## Carbon vacancies in crystals that contain carbon: density of states near the Fermi level and defect formation energy

Calculated here with PBEsol in VASP: density of states near the Fermi level and defect formation energy of 12 carbon vacancies in crystals that contain carbon, one row per crystal.

| crystal | crystal structure | defect | DOS within 0.4 eV of the Fermi level (states/eV per atom) | defect formation energy (eV) |
|---|---|---|---|---|
| TaNbSi2C4 | P3m1 | C vacancy (next to 3 Si and 1 Ta), cell of 31 atoms | 0.44 | 1.78 |
| Hf3TiNbC5 | R3m | C vacancy (site 4 of 5), cell of 29 atoms | 0.25 | 1.16 |
| NbC | zinc blende | C vacancy, cell of 31 atoms | 0.54 | 1.47 |
| Hf2TaC3 | Immm | C vacancy (site 2 of 2), cell of 29 atoms | 0.22 | 1.16 |
| Zr2Al4C5 | R-3m | C vacancy (next to 3 Al and 3 Zr), cell of 32 atoms | 0.16 | 0.74 |
| HfTa2C3 | P2/m | C vacancy (site 3 of 4), cell of 23 atoms | 0.31 | 1.08 |
| YC2 | I4/mmm | C vacancy, cell of 23 atoms | 0.24 | 0.49 |
| HfTaNbC3 | Imm2 | C vacancy (site 2 of 3), cell of 29 atoms | 0.29 | 0.77 |
| ZrTi3C3N | R3m | C vacancy (site 1 of 3), cell of 31 atoms | 0.26 | 1.15 |
| Ga3InC3 | P-6m2 | C vacancy (5-fold site), cell of 27 atoms | 0.24 | -0.14 |
| Si3Ge3C2 | P3m1 | C vacancy (next to 1 Ge and 3 Si), cell of 31 atoms | 0.19 | -2.32 |
| WMoSiC | P3m1 | C vacancy, cell of 35 atoms | 0.52 | 1.77 |

The highest defect formation energy in the table belongs to the C vacancy in TaNbSi2C4 (1.78 eV), the lowest defect formation energy to the C vacancy in Si3Ge3C2 (-2.32 eV). On the whole, density of states near the Fermi level and defect formation energy rise together. Where the density of states near the Fermi level is higher, the defect formation energy is mostly higher too. Compared with the C vacancy in Hf2TaC3, the C vacancy in HfTaNbC3 has a higher density of states near the Fermi level, 0.29 states/eV per atom against 0.22 states/eV per atom, and nevertheless a lower defect formation energy, 0.77 eV against 1.16 eV.

All defects are taken as neutral. Energies refer to atoms exchanged with the pure elements.